**Values of maximum atomic spin moment, density of states near the Fermi level and mean nearest-neighbour distance for films with (100) faces that contain cobalt**

The table lists the maximum atomic spin moment, density of states near the Fermi level and mean nearest-neighbour distance of 16 films with (100) faces that contain cobalt, calculated with PBE in the unnamed plane-wave code.

| crystal | crystal structure | film | max. spin moment of an atom (μB) | DOS within 0.2 eV of the Fermi level (states/eV per atom) | mean nearest-neighbour distance (Å) |
|---|---|---|---|---|---|
| DyCoSi(100) | Pnma | 3.5 Å | 4.51 | 2.38 | 2.345 |
| MnFe2Co3(100) | – | 8 Å, Mn at the surface | 3.77 | 0.86 | 2.408 |
| MnFeCo5(100) | – | 8 Å, Mn at the surface | 3.66 | 1.11 | 2.402 |
| FeCo(100) | Cmmm | 5.6 Å | 2.93 | 1.09 | 2.369 |
| Fe2Co5(100) | C2/m | 11.8 Å | 2.92 | 1.11 | 2.435 |
| Fe2CoNi(100) | Imm2 | 4.9 Å | 2.89 | 0.90 | 2.415 |
| FeCo5Ru(100) | – | 8 Å, Ru at the surface | 2.64 | 1.31 | 2.436 |
| CoPd(100) | C2/m | 8.7 Å | 2.02 | 1.28 | 2.496 |
| Co4NiRh2(100) | Imm2 | 5.2 Å | 1.98 | 1.29 | 2.431 |
| Co2Rh3Ir(100) | – | 13 Å, Co at the surface | 1.97 | 1.36 | 2.597 |
| FeCoB2(100) | Pmn2_1 | 7.5 Å | 1.94 | 0.61 | 1.933 |
| Co2Cu(100) | I4/mmm | 6.4 Å | 1.87 | 0.94 | 2.403 |
| Nb3Co8(100) | C2/m | 8.0 Å | 1.52 | 1.25 | 2.464 |
| CrCoSi2(100) | P2_1 | 9.1 Å | 1.41 | 0.77 | 2.285 |
| Al4Co2Cu3(100) | – | 9 Å, Co at the surface | 0.58 | 0.68 | 2.317 |
| HfCoNiSi2(100) | I-4m2 | 5.6 Å | 0.29 | 0.94 | 2.336 |

The mean nearest-neighbour distance ranges from 1.933 Å for FeCoB2(100) to 2.597 Å for Co2Rh3Ir(100). The table shows a broad positive relation between density of states near the Fermi level and mean nearest-neighbour distance: a higher density of states near the Fermi level usually accompanies a larger mean nearest-neighbour distance. The trend does not hold for DyCoSi(100) relative to Fe2Co5(100): density of states near the Fermi level 2.38 states/eV per atom against 1.11 states/eV per atom, mean nearest-neighbour distance 2.345 Å against 2.435 Å. The crystal with the higher density of states near the Fermi level thus has the smaller mean nearest-neighbour distance.